Volume per atom, formation energy and density of states near the Fermi level of crystals that contain arsenic

Here you will find calculated values of the volume per atom, formation energy and density of states near the Fermi level for 12 crystals that contain arsenic. The calculations were done with PBEsol in VASP.

\begin{tabular}{lrrrr}
\hline
crystal & structure & volume per atom (Å³) & formation energy (eV/atom) & DOS within 0.2 eV of the Fermi level (states/eV per atom) \\
\hline
KPbAs & P4\_2/mmc & 34.564 & 0.1403 & 0.581 \\
GaInAs2 & Pmmn & 24.474 & 0.0209 & 0.554 \\
BiAs & zinc blende & 35.992 & 0.2935 & 0.467 \\
TaAs2 & I4/mmm & 16.352 & -0.3188 & 0.438 \\
W2As3 & C2/m & 17.099 & -0.1193 & 0.372 \\
Ta3Si4As2 & C222 & 14.901 & -0.4198 & 0.363 \\
Zn3Au3As2 & Pmm2 & 17.817 & 0.0481 & 0.330 \\
GaSb2As3 & I-4m2 & 27.898 & 0.1635 & 0.295 \\
Al2SbAsP2 & P3m1 & 23.993 & -0.1598 & 0.284 \\
Ba2Cu2AsP & P-6m2 & 23.348 & -0.7751 & 0.160 \\
SiSnAs2 & I-42d & 23.213 & 0.0913 & 0.132 \\
AlIn2BSbAs3 & Cm & 24.284 & 0.0932 & 0.109 \\
\hline
\end{tabular}

The highest formation energy in the table belongs to BiAs, at 0.2935 eV/atom. The lowest belongs to Ba2Cu2AsP, at -0.7751 eV/atom. As a general tendency, the volume per atom is larger where the formation energy is higher. W2As3 and Ba2Cu2AsP go against this tendency. The formation energy of W2As3 (-0.1193 eV/atom) is higher than that of Ba2Cu2AsP (-0.7751 eV/atom), yet its volume per atom (17.099 Å³) is smaller than the volume per atom of Ba2Cu2AsP (23.348 Å³).